We computed the effective hole mass and band gap of 8 crystals of space group Immm with PBE in FLEUR MaX-R8.1. The values are listed below. The crystal structures used here had been relaxed beforehand with PBEsol. The column with the mean atomic mass contains no calculated values. These follow from the formula of each crystal.

```
crystal    mean atomic mass (u)  hole mass (mₑ)  band gap (eV)
Y2Ga3N5                      46            0.20            0.4
Mg2SnS3                      44            0.23            0.9
YSc2Al2N5                    30            0.41            0.5
Sc3Al2N5                     26            0.41            0.6
Li2AgCl3                     38            1.35            2.7
SiSn3O8                      43            1.41            1.5
KNa2Cl3                      32            1.49            5.0
Mg3Cd2O5                     38            1.54            1.5
```

Looking down the table, one sees that the effective hole mass mostly follows the band gap: crystals with a larger band gap usually have a larger effective hole mass. The trend does not hold for Mg2SnS3 and YSc2Al2N5. Although Mg2SnS3 has the larger band gap of the two (0.9 eV against 0.5 eV), its effective hole mass is smaller than that of YSc2Al2N5 (0.23 mₑ against 0.41 mₑ). Of all entries, Mg3Cd2O5 shows the largest effective hole mass, at 1.54 mₑ, while Y2Ga3N5 shows the smallest effective hole mass, at 0.20 mₑ. The 3 crystals that contain nitrogen have a mean effective hole mass of 0.34 mₑ, compared with 1.20 mₑ for the remaining crystals. With PBE, calculated band gaps tend to be smaller than measured values.